# Calculated transverse speed of sound and longitudinal speed of sound of crystals that contain phosphorus

Here we have calculated the transverse speed of sound and longitudinal speed of sound for 8 crystals that contain phosphorus, using PBEsol as the method and the unnamed code as the program, and collected the results in a table. The values of mean atomic mass are not outcomes of the calculations but follow from the formula of each crystal.

```json
[
  {"crystal": "In5As2P3 (I-4m2)", "transverse speed of sound (km/s)": 2.408, "longitudinal speed of sound (km/s)": 4.45, "mean atomic mass (u)": 82},
  {"crystal": "Ga3In2P5 (R3m)", "transverse speed of sound (km/s)": 3.062, "longitudinal speed of sound (km/s)": 5.43, "mean atomic mass (u)": 59},
  {"crystal": "Cd2Si2AsP3 (C2)", "transverse speed of sound (km/s)": 2.972, "longitudinal speed of sound (km/s)": 5.47, "mean atomic mass (u)": 56},
  {"crystal": "Ga3InP4 (Cm)", "transverse speed of sound (km/s)": 3.219, "longitudinal speed of sound (km/s)": 5.65, "mean atomic mass (u)": 56},
  {"crystal": "Na4Mg4Sb3P (Cm)", "transverse speed of sound (km/s)": 2.148, "longitudinal speed of sound (km/s)": 3.71, "mean atomic mass (u)": 49},
  {"crystal": "GaB2SbP2 (P3m1)", "transverse speed of sound (km/s)": 4.144, "longitudinal speed of sound (km/s)": 6.80, "mean atomic mass (u)": 46},
  {"crystal": "Be2SiSnP4 (I-4)", "transverse speed of sound (km/s)": 4.187, "longitudinal speed of sound (km/s)": 7.03, "mean atomic mass (u)": 36},
  {"crystal": "Li5MoP2N (P4/mmm)", "transverse speed of sound (km/s)": 4.290, "longitudinal speed of sound (km/s)": 7.25, "mean atomic mass (u)": 23}
]
```

Of all the crystals listed, Li5MoP2N has the highest longitudinal speed of sound (7.25 km/s) and Na4Mg4Sb3P the lowest (3.71 km/s). The transverse speed of sound and the longitudinal speed of sound generally go up together here: where the transverse speed of sound is higher, the longitudinal speed of sound is usually higher too. Not every pair follows the trend, however. Ga3In2P5 has a higher transverse speed of sound than Cd2Si2AsP3, with 3.062 km/s compared with 2.972 km/s, but its longitudinal speed of sound of 5.43 km/s is lower than the 5.47 km/s of Cd2Si2AsP3.

Calculations like these cannot tell us whether every one of these crystals can actually be made, and some of them exist only on paper.